I calculated the lattice parameter a, elastic constant C12 and longitudinal speed of sound of 16 crystals of the Cu3Au type with LDA, using SIESTA 5.4.2, and collect the results in the table below.

```
crystal   a (Å)  C12 (GPa)  longitudinal speed of sound (km/s)
Mg3Sn    4.4070      30.78                                 5.0
Mg3Sb    4.4342      39.87                                 4.5
ScAl3    4.0320      43.45                                 7.8
Mg3P     4.1896      47.40                                 5.9
ScSi3    3.8971      81.13                                 6.9
HfZn3    3.8977     113.62                                 4.5
TaZn3    3.8031     126.41                                 5.2
MgAu3    4.0521     133.34                                 3.5
Ni3Sn    3.6505     169.42                                 5.8
Fe3Sn    3.7089     170.04                                 5.5
ZnAu3    3.9977     170.72                                 3.6
NiPd3    3.7548     203.10                                 5.2
FeNi3    3.4470     222.45                                 6.8
Ni3Pt    3.5615     225.35                                 5.5
ScIr3    3.8657     244.75                                 5.1
PdPt3    3.8775     270.60                                 4.5
```

The calculated lattice parameter a is smallest for FeNi3, with 3.4470 Å, and largest for Mg3Sb, with 4.4342 Å. On the whole, the lattice parameter a falls as the elastic constant C12 rises: where the elastic constant C12 is higher, the lattice parameter a is mostly smaller.

The trend breaks down for PdPt3 relative to Ni3Sn. Its elastic constant C12 is higher, at 270.60 GPa against 169.42 GPa, but its lattice parameter a is larger, at 3.8775 Å against 3.6505 Å. I also find the opposite behaviour for ZnAu3 and TaZn3, where the higher elastic constant C12 belongs to ZnAu3 (170.72 GPa, compared with 126.41 GPa for TaZn3) but the lattice parameter a of ZnAu3, 3.9977 Å, is larger than the 3.8031 Å obtained for TaZn3. Of the crystals in the table, 4 contain magnesium. Their lattice parameter a averages 4.2707 Å, against 3.7911 Å for all others.